Crystals that contain oxygen: volume per atom and maximum zone-centre phonon frequency without LO shift

The table covers 10 crystals that contain oxygen. Its columns give the volume per atom and maximum zone-centre phonon frequency without LO shift, as calculated with PBEsol+U in SIESTA.

<table>
<tr><th>crystal</th><th>structure</th><th>volume per atom (Å³)</th><th>max. phonon at Γ, no LO shift (cm⁻¹)</th></tr>
<tr><td>Li2MoSnO6</td><td>R-3</td><td>10.70</td><td>822.5</td></tr>
<tr><td>Li2MnO2</td><td>P-3m1</td><td>9.35</td><td>572.4</td></tr>
<tr><td>SnO2</td><td>rutile</td><td>12.57</td><td>722.6</td></tr>
<tr><td>MgTiO3</td><td>R3m</td><td>11.68</td><td>703.7</td></tr>
<tr><td>SiO2</td><td>rutile</td><td>7.90</td><td>931.3</td></tr>
<tr><td>TaSbO5</td><td>Pmmm</td><td>14.06</td><td>955.3</td></tr>
<tr><td>ZrGeO4</td><td>I-4m2</td><td>12.70</td><td>717.7</td></tr>
<tr><td>TiO2</td><td>rutile</td><td>10.54</td><td>795.7</td></tr>
<tr><td>GeO2</td><td>rutile</td><td>9.68</td><td>803.7</td></tr>
<tr><td>TiSiO4</td><td>Cmmm</td><td>9.23</td><td>854.5</td></tr>
</table>

The lowest maximum zone-centre phonon frequency without LO shift is found for Li2MnO2, with 572.4 cm⁻¹. The highest is found for TaSbO5, with 955.3 cm⁻¹. These crystals show no clear trend in the maximum zone-centre phonon frequency without LO shift with the volume per atom. Li2MnO2 and TiSiO4 show how the maximum zone-centre phonon frequency without LO shift can differ at a similar volume per atom. The volume per atom is 9.35 Å³ and 9.23 Å³. The maximum zone-centre phonon frequency without LO shift is 572.4 cm⁻¹ and 854.5 cm⁻¹. Going down the group gives the series SiO2 931.3 cm⁻¹, GeO2 803.7 cm⁻¹, SnO2 722.6 cm⁻¹. The maximum zone-centre phonon frequency without LO shift drops at every step.